The table lists elastic constant C12, band gap and effective electron mass for 7 crystals with the half-Heusler structure. All values were calculated with PBE in CP2K 2026.2.

\begin{tabular}{lrrr}
\hline
crystal & C12 (GPa) & band gap (eV) & electron mass (mₑ) \\
\hline
LiZnP & 33.1 & 1.339 & 0.321 \\
ZrCoP & 105.9 & 1.271 & 2.190 \\
ZrCoAs & 92.6 & 1.194 & 2.441 \\
HfPtGe & 120.5 & 1.107 & 0.263 \\
ZrNiGe & 85.2 & 0.709 & 0.683 \\
TiNiGe & 97.4 & 0.646 & 0.935 \\
HfNiGe & 89.8 & 0.578 & 0.648 \\
\hline
\end{tabular}

Knowing the elastic constant C12 of a crystal here says little about its effective electron mass.

Band gaps calculated with PBE are usually smaller than measured ones.